The effective electron mass, density and effective hole mass of 9 crystals that contain indium were computed at the PBE+D3(BJ) level with GPAW. The table below collects the results.

```
crystal          structure  electron mass (mₑ)  density (g/cm³)  hole mass (mₑ)
Ga3InSe4                P1                0.18              5.6            0.25
GaInTeSe              P3m1                0.07              5.5            0.12
GaInSeS             P6_3mc                0.12              4.9            0.24
GaInSeS                 Pm                0.12              4.9            0.24
In2NCl              Pmn2_1                0.33              4.8            0.62
Al2Ga9InSe12          P31m                0.12              4.8            0.26
Al4Ga2In2Te3Se5         Pm                0.17              4.7            0.27
GaIn3S4               P3m1                0.15              4.5            0.29
AlGa2InS4             P3m1                0.66              3.8            0.53
```

Crystals with a higher density mostly had a smaller effective hole mass. Against this tendency, the effective hole mass of In2NCl (0.62 mₑ) was larger than that of GaIn3S4 (0.29 mₑ), even though its density was higher (4.8 g/cm³ against 4.5 g/cm³).